**Computed density, mean nearest-neighbour distance and band gap of crystals that contain scandium**

Each row of the table is one of 10 crystals that contain scandium, and the columns give the density, mean nearest-neighbour distance and band gap. All values come from calculations with PBEsol, run in the unnamed plane-wave code.

```
crystal      structure  density (g/cm³)  mean nearest-neighbour distance (Å)  band gap (eV)
Sc2SiSnO7           Cm             4.11                               1.8204           3.97
LaScAl2O6          R32             5.44                               1.9577           3.79
ScGaO3          Pmn2_1             4.91                               1.9584           3.03
ScAlN2           P-6m2             3.58                               2.0302           1.68
ScAuGe          P6_3mc             9.57                               2.6594           0.00
ScZnPt            Cmcm            10.10                               2.6620           0.00
Sc4Pd3PtSb4      P-43m             7.85                               2.7208           0.17
Cs2ScAgCl6       Fm-3m             3.81                               2.7322           3.18
ScInCu        P6_3/mmc             6.81                               2.7354           0.00
LiSc            P4/mmm             1.95                               3.0717           0.00
```

In most cases, a crystal whose band gap is larger has a mean nearest-neighbour distance that is smaller, although there are exceptions. Cs2ScAgCl6 and ScAuGe go against this tendency. The band gap of Cs2ScAgCl6 (3.18 eV) is larger than that of ScAuGe (0.00 eV), yet its mean nearest-neighbour distance (2.7322 Å) is larger than the mean nearest-neighbour distance of ScAuGe (2.6594 Å). The largest mean nearest-neighbour distance in the table belongs to LiSc, at 3.0717 Å. The smallest belongs to Sc2SiSnO7, at 1.8204 Å. Whether each of these crystals can be made is not something these calculations can show. Some exist only on paper.